### Selected elemental crystals: calculated density and mean nearest-neighbour distance

For each of 10 elemental crystals, the table gives the density and mean nearest-neighbour distance as calculated with HSE06 in the unnamed plane-wave code.

| crystal | structure | density (g/cm³) | mean nearest-neighbour distance (Å) |
|---|---|---|---|
| V | Fddd | 6.383 | 2.3817 |
| W | Ibam | 18.836 | 2.6169 |
| Rh | I4/mmm | 12.352 | 2.6301 |
| Rh | bcc | 11.664 | 2.6698 |
| Ti | Ibam | 4.603 | 2.7272 |
| Nb | bcc | 8.695 | 2.8459 |
| Sb | R-3m | 6.487 | 2.9055 |
| Ag | hcp | 10.096 | 2.9087 |
| Ag | fcc | 10.101 | 2.9270 |
| In | hcp | 7.081 | 3.3286 |

No crystal in the table exceeds In in mean nearest-neighbour distance (3.3286 Å), and none falls below V (2.3817 Å). Sorting by density does not bring the values of mean nearest-neighbour distance into any recognizable order. Similar density does not imply similar mean nearest-neighbour distance: V and Sb have values of density of 6.383 g/cm³ and 6.487 g/cm³, yet values of mean nearest-neighbour distance of 2.3817 Å and 2.9055 Å.